**A table of surface energy, electron affinity, band gap and ionisation energy for films with (100) faces that contain oxygen**

We used GPAW 26.7.0 with PBE to calculate the surface energy, electron affinity, band gap and ionisation energy of 12 films with (100) faces that contain oxygen. The table shows what came out.

| crystal | crystal structure | film | surface energy (J/m²) | electron affinity (eV) | band gap (eV) | ionisation energy (eV) |
|---|---|---|---|---|---|---|
| MgO(100) | P4_2/mnm | 11.1 Å | 0.9 | 2.5 | 3.00 | 5.48 |
| ZrSiO4(100) | I-4m2 | 5.6 Å | 0.6 | 2.7 | 3.16 | 5.86 |
| Y2Si3N4O3(100) | P-42_1m | 11.5 Å | 2.4 | 2.9 | 1.66 | 4.54 |
| SiO2(100) | P2_1 | 4.4 Å | 0.5 | 3.0 | 5.37 | 8.33 |
| Mg2Ti3O8(100) | C2/m | 9.7 Å | 0.6 | 3.0 | 3.11 | 6.12 |
| Sr2ZrTiO6(100) | I4/m | 8.5 Å | 1.0 | 3.1 | 2.88 | 5.95 |
| HfTiO4(100) | Pmn2_1 | 3.9 Å | 0.4 | 3.3 | 4.26 | 7.56 |
| Sr2ZrSnO6(100) | I4/m | 8.7 Å | 1.1 | 3.4 | 2.54 | 5.89 |
| NaLaTi2O6(100) | I-42m | 10.9 Å | 0.8 | 3.8 | 2.49 | 6.28 |
| ScInO3(100) | C2/m | 11.6 Å | 0.8 | 4.2 | 1.97 | 6.14 |
| CdSiO3(100) | C2/m | 6.7 Å | 0.1 | 4.7 | 2.30 | 6.98 |
| CdSO4(100) | Pmn2_1 | 13.2 Å | 0.3 | 4.8 | 2.74 | 7.59 |

Looking at the surface energy, the two ends are Y2Si3N4O3(100) (2.4 J/m²) and CdSiO3(100) (0.1 J/m²). In general, the ionisation energy goes down as the surface energy goes up, although not in every case. One case that goes against this is SiO2(100) compared with CdSiO3(100). With a surface energy of 0.5 J/m² against 0.1 J/m², SiO2(100) has the higher surface energy, but its ionisation energy of 8.33 eV is higher than the 6.98 eV of CdSiO3(100).